For 9 films with (110) faces, the surface energy and mean nearest-neighbour distance given below were obtained from PBE calculations carried out in VASP.

```
crystal        crystal structure    film  surface energy (J/m²)  mean nearest-neighbour distance (Å)
MgPtSb(110)         half-Heusler   6.7 Å                   0.88                                 2.68
CdO(110)               rock salt   8.5 Å                   1.17                                 2.32
CoSi2(110)              fluorite   7.6 Å                   1.70                                 2.31
TiCoSb(110)         half-Heusler   6.2 Å                   1.76                                 2.46
Si2N2O(110)               Cmc2_1  14.2 Å                   1.81                                 1.67
TiTaCoRu(110)               P4mm   6.5 Å                   2.14                                 2.58
TaAlRu2(110)              P4/mmm   4.4 Å                   2.35                                 2.58
ScN(110)               rock salt   8.0 Å                   2.79                                 2.17
TaWMo(110)                  Fmm2   5.3 Å                   3.09                                 2.56
```

Mean nearest-neighbour distance and surface energy do not appear to be related in any clear way here. A similar mean nearest-neighbour distance does not imply a similar surface energy: TiTaCoRu(110) and TaWMo(110) agree closely in mean nearest-neighbour distance (2.58 Å and 2.56 Å), yet their surface energies are 2.14 J/m² and 3.09 J/m². No crystal in the table exceeds the surface energy of TaWMo(110) (3.09 J/m²), and none falls below that of MgPtSb(110) (0.88 J/m²). Averaged over the 3 crystals that contain tantalum, the surface energy is 2.53 J/m². For the remaining crystals the mean is 1.69 J/m².